This table holds 9 crystals of space group P4/mmm. Its columns give the elastic constant C12, Grüneisen parameter, entropy at 298 K and longitudinal speed of sound. All values came from PBEsol calculations in VASP 6.6.1.

| crystal | C12 (GPa) | Grüneisen parameter at 300 K | entropy at 298 K (J/(K·mol of atoms)) | longitudinal speed of sound (km/s) |
|---|---|---|---|---|
| ZrTiC2 | 150.61 | 1.71 | 15 | 8.9 |
| TiTa3C4 | 233.86 | 1.79 | 19 | 7.1 |
| Al3Cu2Ru | 123.68 | 1.98 | 28 | 6.4 |
| TiGa | 73.11 | 1.66 | 29 | 5.9 |
| TaW2Mo | 223.21 | 1.62 | 32 | 5.2 |
| NbIr | 150.09 | 2.30 | 36 | 5.4 |
| KCu4S3 | 25.14 | 2.04 | 38 | 4.1 |
| NaAgCl2 | 38.43 | 2.25 | 42 | 3.8 |
| Hg2Pt | 39.82 | 1.63 | 50 | 3.1 |

We saw a tendency in the table. Where the elastic constant C12 was higher, the entropy at 298 K was mostly lower. TaW2Mo went against this. Its elastic constant C12 was higher than that of Al3Cu2Ru (223.21 GPa against 123.68 GPa). Yet its entropy at 298 K was higher: 32 J/(K·mol of atoms) against 28 J/(K·mol of atoms). A similar elastic constant C12 did not mean a similar entropy at 298 K. ZrTiC2 and NbIr had elastic constant C12 values of 150.61 GPa and 150.09 GPa, but entropy at 298 K values of 15 J/(K·mol of atoms) and 36 J/(K·mol of atoms).